For 11 point defects in crystals that contain nitrogen, we calculated the maximum gap near the Fermi level, defect formation energy and maximum atomic spin moment with PBE in Quantum ESPRESSO, and the results are collected in the table below.

```json
[
  {"crystal": "LiH2N", "crystal structure": "I-4", "defect": "Li vacancy (4-fold site), cell of 31 atoms", "max. gap near the Fermi level (eV)": 3.1, "defect formation energy (eV)": 3.6, "max. spin moment of an atom (μB)": 0.06},
  {"crystal": "CdSiN2", "crystal structure": "R3m", "defect": "N vacancy (4-fold site), cell of 27 atoms", "max. gap near the Fermi level (eV)": 0.3, "defect formation energy (eV)": -0.4, "max. spin moment of an atom (μB)": 0.09},
  {"crystal": "Zr3Ge3N8", "crystal structure": "R3", "defect": "N vacancy (next to 1 Ge and 2 Zr), cell of 27 atoms", "max. gap near the Fermi level (eV)": 1.0, "defect formation energy (eV)": 2.2, "max. spin moment of an atom (μB)": 0.10},
  {"crystal": "CaCN2", "crystal structure": "R-3m", "defect": "C-on-N antisite, cell of 32 atoms", "max. gap near the Fermi level (eV)": 3.0, "defect formation energy (eV)": 3.8, "max. spin moment of an atom (μB)": 0.15},
  {"crystal": "ZrHf2N4", "crystal structure": "Pm", "defect": "N interstitial, cell of 29 atoms", "max. gap near the Fermi level (eV)": 0.9, "defect formation energy (eV)": 1.7, "max. spin moment of an atom (μB)": 0.23},
  {"crystal": "AlN", "crystal structure": "wurtzite", "defect": "Al-on-N antisite, cell of 36 atoms", "max. gap near the Fermi level (eV)": 1.7, "defect formation energy (eV)": 8.6, "max. spin moment of an atom (μB)": 0.26},
  {"crystal": "Zr3N4", "crystal structure": "Fd-3m", "defect": "Zr vacancy (6-fold site), cell of 27 atoms", "max. gap near the Fermi level (eV)": 0.7, "defect formation energy (eV)": 7.2, "max. spin moment of an atom (μB)": 0.29},
  {"crystal": "Al2GaN3", "crystal structure": "P3m1", "defect": "Al vacancy (site 2 of 4), cell of 47 atoms", "max. gap near the Fermi level (eV)": 1.5, "defect formation energy (eV)": 8.7, "max. spin moment of an atom (μB)": 0.48},
  {"crystal": "Ge2SiN4", "crystal structure": "I-42d", "defect": "Si vacancy, cell of 27 atoms", "max. gap near the Fermi level (eV)": 1.4, "defect formation energy (eV)": 10.1, "max. spin moment of an atom (μB)": 0.51},
  {"crystal": "AlGa2N3", "crystal structure": "P6_3mc", "defect": "Ga vacancy (site 2 of 2), cell of 35 atoms", "max. gap near the Fermi level (eV)": 1.5, "defect formation energy (eV)": 7.0, "max. spin moment of an atom (μB)": 0.54},
  {"crystal": "Si2N2O", "crystal structure": "Cmc2_1", "defect": "Si vacancy, cell of 29 atoms", "max. gap near the Fermi level (eV)": 4.1, "defect formation energy (eV)": 12.5, "max. spin moment of an atom (μB)": 0.58}
]
```

Of all entries, the Si vacancy in Si2N2O has the largest maximum atomic spin moment (0.58 μB) and the Li vacancy in LiH2N the smallest (0.06 μB). There is a clear tendency for the maximum atomic spin moment to be larger in crystals whose defect formation energy is higher. One departure from this trend involves the Li vacancy in LiH2N and the N interstitial in ZrHf2N4: although the defect formation energy of the Li vacancy in LiH2N is higher (3.6 eV versus 1.7 eV), its maximum atomic spin moment, 0.06 μB, is smaller than that of the N interstitial in ZrHf2N4, 0.23 μB. Averaged over the 3 crystals that contain aluminium, the maximum atomic spin moment is 0.43 μB. The remaining ones average 0.25 μB. All defects considered are neutral. Their energies are given for atoms exchanged with the pure elements.